Maximum zone-centre phonon frequency without LO shift, minimum optical phonon frequency and volume per atom in a set of crystals that contain palladium

Using MACE with MACE-MPA-0, we calculated the maximum zone-centre phonon frequency without LO shift, minimum optical phonon frequency and volume per atom for 14 crystals that contain palladium. The table shows what came out.

```
crystal             max. phonon at Γ, no LO shift (cm⁻¹)  min. optical phonon at Γ (cm⁻¹)  volume per atom (Å³)
Co2PdB (Pnma)                                     532.86                            61.34                  10.6
Fe2Co3Pd3 (Pmmm)                                  214.68                           104.74                  13.2
GaAuPd2Sn (P3m1)                                  188.50                            44.15                  19.1
CoPd3Si8 (Pmmm)                                   332.99                            28.31                  15.4
Fe5Pd3Pt2 (R-3m)                                  189.97                            17.28                  14.4
FePd (P4/mmm)                                     207.85                           157.83                  14.0
Ti3PdSi4 (Pc)                                     384.34                            50.55                  14.7
Ni3Pd (Cu3Au type)                                240.94                           149.72                  12.1
In3Pd (Immm)                                      171.19                            46.81                  23.4
PdRuOs4 (Cmme)                                    185.38                          -201.11                  14.9
Mn2Fe2Ni3Pd (Pmmm)                                259.55                           124.90                  12.4
Ni5Pd2Pt (Cmmm)                                   234.10                            85.04                  12.8
ZnCo3PdPt3 (P4mm)                                 222.18                            55.15                  13.7
MnFe2CoPd8 (Pmm2)                                 208.05                            76.29                  14.6
```

The minimum optical phonon frequency and the volume per atom mostly move in opposite directions here. FePd and Co2PdB go against this. Although FePd has the higher minimum optical phonon frequency of the two, 157.83 cm⁻¹ against 61.34 cm⁻¹, its volume per atom is larger, 14.0 Å³ against 10.6 Å³. FePd has the highest minimum optical phonon frequency here, 157.83 cm⁻¹, while PdRuOs4 has the lowest minimum optical phonon frequency, -201.11 cm⁻¹. Averaged over the 3 crystals that contain nickel, the minimum optical phonon frequency is 119.89 cm⁻¹. For the rest it is 40.12 cm⁻¹. A short word on reading the phonon frequencies below: where a value is negative, the frequency is in fact imaginary, which means the structure is unstable in this form.